### Table of elastic constant C12 and Debye temperature: crystals that contain nickel

I computed the elastic constant C12 and Debye temperature for 16 crystals that contain nickel with r2SCAN, using the unnamed code, and collect the results in the following table.

```
crystal            structure  C12 (GPa)  elastic Debye temperature (K)
YNiBi           half-Heusler       40.8                          291.6
KNiF3       cubic perovskite       49.3                          479.8
NiAs2                   Pa-3       50.1                          421.7
SrNiF6                  R-3m       51.0                          372.9
AlNi2AgTe4             I-42m       53.4                          162.4
ThAl8Ni4              I4/mmm       64.5                          526.8
NbAl5Ni2              I4/mmm       69.6                          595.1
Al3NiCu                 P3m1       79.5                          600.4
Ti6AlNi                 Pm-3       86.6                          352.8
TiNiGe          half-Heusler      105.5                          504.9
ThNi2            cubic Laves      115.9                          253.8
CoNi2IrSi8              R-3m      127.1                          482.2
TaAlNiRu                P4mm      144.8                          333.6
Ni3Pd             Cu3Au type      163.1                          437.3
Ni3Pt             Cu3Au type      175.3                          392.3
TaNi3                 I4/mmm      218.0                          420.2
```

The Debye temperature ranges from 162.4 K for AlNi2AgTe4 up to 600.4 K for Al3NiCu. In this table I find no clear relation between the Debye temperature and the elastic constant C12.